Below are the Debye temperature, shear modulus and volume per atom of 8 crystals that contain cadmium, as calculated using SevenNet-0 in SevenNet.

```
crystal               elastic Debye temperature (K)  shear modulus (GPa)  volume per atom (Å³)
ZnAl4CdO8 (F-43m)                            577.59                 67.4                  10.3
Mg2Zn3Cd2O7 (R3m)                            347.61                 31.0                  13.6
MgZn3Cd2O6 (R3)                              335.24                 31.1                  13.8
Cd2SiGeP4 (I-4)                              268.26                 21.2                  22.5
Mg3Zn2CdSe3S3 (P31m)                         261.59                 19.0                  24.3
Cd2SeS (R-3m)                                227.91                 23.0                  22.3
CdPbSe2 (R-3m)                               183.85                 20.1                  26.7
Th8Cd3Cu (P422)                              114.52                 11.7                  29.1
```

Th8Cd3Cu shows the largest volume per atom in the table, at 29.1 Å³, whilst ZnAl4CdO8 shows the smallest, at 10.3 Å³. A higher shear modulus tends to go with a smaller volume per atom, although not in every case. This does not hold for every pair. MgZn3Cd2O6 has the higher shear modulus (31.1 GPa against 31.0 GPa for Mg2Zn3Cd2O7), yet its volume per atom is larger: 13.8 Å³ against 13.6 Å³. Splitting the table, the 3 crystals that contain oxygen give a mean volume per atom of 12.6 Å³ and the others 25.0 Å³.